**Density, mean nearest-neighbour distance, band gap and formation energy of crystals of space group P2_1/c**

We calculate the density, mean nearest-neighbour distance, band gap and formation energy of 16 crystals of space group P2_1/c with PBEsol in VASP 6.6.1 and collect the values in the table below.

\begin{tabular}{lrrrr}
\hline
crystal & density (g/cm³) & mean nearest-neighbour distance (Å) & band gap (eV) & formation energy (eV/atom) \\
\hline
Na3ScF6 & 2.887 & 2.0928 & 6.9 & -3.27 \\
Sc2ZnSiO6 & 4.857 & 1.8707 & 4.3 & -2.94 \\
NaLa2TaO6 & 6.996 & 2.0962 & 4.0 & -3.17 \\
SnTe2O6 & 4.989 & 1.9164 & 3.8 & -1.30 \\
GeTe2O6 & 5.324 & 1.8972 & 3.6 & -1.34 \\
NbSbO4 & 5.724 & 1.9358 & 2.0 & -2.20 \\
TiSnO4 & 6.188 & 1.9832 & 1.9 & -2.32 \\
Sn2O3 & 6.826 & 2.0900 & 1.2 & -1.58 \\
NiHgO2 & 9.544 & 1.9091 & 0.4 & -0.60 \\
CoCuTe4 & 8.169 & 2.5577 & 0.0 & -0.16 \\
TaFeO4 & 7.482 & 1.9801 & 0.0 & -2.16 \\
NbRuO4 & 7.140 & 2.0099 & 0.0 & -1.83 \\
MgAs2P2 & 3.690 & 2.3615 & 0.0 & -0.22 \\
RhBi2 & 11.916 & 2.6961 & 0.0 & -0.20 \\
Pt5Te4 & 12.861 & 2.5651 & 0.0 & -0.29 \\
TiNbS4 & 4.021 & 2.3798 & 0.0 & -1.10 \\
\hline
\end{tabular}

The formation energy and the band gap largely move in opposite directions. SnTe2O6 breaks the pattern relative to TaFeO4. Its formation energy is higher (-1.30 eV/atom against -2.16 eV/atom), and still its band gap is larger (3.8 eV against 0.0 eV). The tendency fails again for NiHgO2 against NbRuO4. With -0.60 eV/atom, NiHgO2 has a higher formation energy than NbRuO4 with -1.83 eV/atom, while its band gap, 0.4 eV, is larger than the 0.0 eV of NbRuO4.

Compared with measurement, PBEsol usually underestimates band gaps.